Calculations with vdW-DF-cx, carried out in SIESTA, gave the mean nearest-neighbour distance, density of states near the Fermi level, Poisson's ratio and transverse speed of sound of 7 crystals that contain rhodium shown in the table.

```
crystal               mean nearest-neighbour distance (Å)  DOS within 0.2 eV of the Fermi level (states/eV per atom)  Poisson's ratio  transverse speed of sound (km/s)
NbRh3 (Cu3Au type)                                  2.729                                                       0.57             0.26                               3.8
TaRh3 (Cu3Au type)                                  2.730                                                       0.54             0.26                               3.5
Rh2P (antifluorite)                                 2.390                                                       0.32             0.33                               3.1
FeRh (CsCl type)                                    2.580                                                       1.09             0.33                               2.8
LiIn2Rh (Heusler)                                   2.810                                                       0.38             0.32                               2.1
Rh2Sb (antifluorite)                                2.613                                                       0.44             0.37                               2.1
Rh2Bi (antifluorite)                                2.686                                                       0.51             0.40                               1.6
```

The transverse speed of sound was highest for NbRh3 (3.8 km/s) and lowest for Rh2Bi (1.6 km/s). When the crystals were compared pairwise, the one with the higher transverse speed of sound usually had the lower Poisson's ratio.

For Rh2P and LiIn2Rh, the relation was reversed: Rh2P had the higher transverse speed of sound (3.1 km/s, compared with 2.1 km/s), yet its Poisson's ratio (0.33) was higher than that of LiIn2Rh (0.32). Grouping the crystals showed that the 3 that have the antifluorite structure had an average transverse speed of sound of 2.3 km/s, while the remaining ones had an average of 3.0 km/s.